The table below lists the maximum gap near the Fermi level and substitution energy of 13 lead-doped crystals, calculated with LDA in VASP 6.6.1.

<table>
<tr><th>crystal</th><th>crystal structure</th><th>defect</th><th>max. gap near the Fermi level (eV)</th><th>substitution energy (eV)</th></tr>
<tr><td>LuScO3</td><td>P3m1</td><td>Pb-doped, cell of 30 atoms</td><td>2.29</td><td>7.6</td></tr>
<tr><td>ScAl5N6</td><td>R3</td><td>Pb-doped, cell of 48 atoms</td><td>2.18</td><td>6.6</td></tr>
<tr><td>Ti2NbVO8</td><td>Cm</td><td>Pb-doped, cell of 36 atoms</td><td>1.15</td><td>5.8</td></tr>
<tr><td>LiZnP</td><td>half-Heusler</td><td>Pb-doped, cell of 48 atoms</td><td>0.99</td><td>5.0</td></tr>
<tr><td>Ba3W2O9</td><td>R-3c</td><td>Pb-doped, cell of 28 atoms</td><td>3.31</td><td>4.7</td></tr>
<tr><td>Sc2InN3</td><td>P-3m1</td><td>Pb-doped, +3% biaxial strain in the (0001) plane, cell of 24 atoms</td><td>0.54</td><td>2.4</td></tr>
<tr><td>Al3AsP2</td><td>Imm2</td><td>Pb-doped, cell of 30 atoms</td><td>1.14</td><td>2.4</td></tr>
<tr><td>Al4AsP3</td><td>Amm2</td><td>Pb-doped, cell of 32 atoms</td><td>0.84</td><td>2.3</td></tr>
<tr><td>ScIn3O6</td><td>R3</td><td>Pb-doped, cell of 40 atoms</td><td>1.40</td><td>2.3</td></tr>
<tr><td>GaInN2</td><td>P3m1</td><td>Pb-doped, cell of 36 atoms</td><td>0.23</td><td>2.3</td></tr>
<tr><td>Ga2InN3</td><td>P3m1</td><td>Pb-doped, cell of 36 atoms</td><td>0.35</td><td>2.2</td></tr>
<tr><td>Al2GaInTeSe3</td><td>–</td><td>Pb-doped, sheet, cell of 32 atoms</td><td>1.04</td><td>1.8</td></tr>
<tr><td>SiGe</td><td>P-3m1</td><td>Pb-doped, cell of 32 atoms</td><td>0.22</td><td>1.4</td></tr>
</table>

Of all the crystals in the table, Pb-doped LuScO3 has the highest substitution energy (7.6 eV) and Pb-doped SiGe has the lowest substitution energy (1.4 eV). On the whole, the higher the substitution energy, the larger the maximum gap near the Fermi level. Pb-doped LiZnP goes against the trend when set beside Pb-doped ScIn3O6. Its substitution energy is higher, 5.0 eV against 2.3 eV, while its maximum gap near the Fermi level is smaller, 0.99 eV against 1.40 eV. The tendency fails for Pb-doped Sc2InN3 and Pb-doped Al2GaInTeSe3 as well. Although Pb-doped Sc2InN3 is the one with the higher substitution energy, at 2.4 eV versus 1.8 eV, its maximum gap near the Fermi level of 0.54 eV is smaller than the 1.04 eV of Pb-doped Al2GaInTeSe3. Mean substitution energy: 2.2 eV for the 5 crystals that contain indium, 4.5 eV for all others.